Minimum direct gap, ionisation energy and electron affinity of films that contain silicon

In this section I turn to 6 films that contain silicon. Their minimum direct gap, ionisation energy and electron affinity, as listed below, come from calculations with PBEsol+D3(BJ) that I carried out in SIESTA 5.4.2. Before these calculations, I relaxed the structures with a different method, PBEsol.

```
crystal,crystal structure,film,minimum direct gap (eV),ionisation energy (eV),electron affinity (eV)
Sr2Si(110),Pnma,8.6 Å,0.3,1.4,1.213
ZnSiCS(11-20),R3m,9.9 Å,1.2,4.9,3.895
Si3N4(0001),P6_3/m,4.4 Å,1.3,5.8,4.609
SiO2(110),C222_1,13.1 Å,2.0,6.9,4.827
SiGeO4(010),Cmmm,6.1 Å,2.5,8.0,5.526
Si2N2O(010),Cmc2_1,8.3 Å,3.1,6.6,3.546
```

Of the crystals in the table, Si2N2O(010) has the largest minimum direct gap, 3.1 eV, and Sr2Si(110) the smallest, 0.3 eV. A higher ionisation energy goes, in most cases, with a larger minimum direct gap. A counterexample: SiO2(110) (ionisation energy 6.9 eV, minimum direct gap 2.0 eV) and Si2N2O(010) (ionisation energy 6.6 eV, minimum direct gap 3.1 eV). The ionisation energy of SiO2(110) is higher, yet its minimum direct gap is smaller.